The table lists the density and mean nearest-neighbour distance of 11 crystals of space group P-3m1, calculated with MACE-MPA-0 in MACE 0.3.16.

| crystal | density (g/cm³) | mean nearest-neighbour distance (Å) |
|---|---|---|
| Li6Br3N | 2.9 | 2.368 |
| BaLi2S2 | 3.1 | 2.580 |
| HfSiO4 | 3.3 | 1.755 |
| Ti4Al2CN | 4.2 | 2.278 |
| MgZnO2 | 5.1 | 2.141 |
| AlCo | 5.4 | 2.518 |
| As2O3 | 5.6 | 2.111 |
| Fe2Ni | 8.1 | 2.466 |
| LaLuO3 | 8.3 | 2.331 |
| Zr3HfMo2N6 | 8.6 | 2.254 |
| In2Au3 | 12.3 | 2.837 |

Sorting by mean nearest-neighbour distance gives no consistent order in density. Ti4Al2CN and Zr3HfMo2N6 have nearly the same mean nearest-neighbour distance, 2.278 Å and 2.254 Å, but clearly different densities, 4.2 g/cm³ and 8.6 g/cm³. The mean nearest-neighbour distance ranges from 1.755 Å for HfSiO4 to 2.837 Å for In2Au3.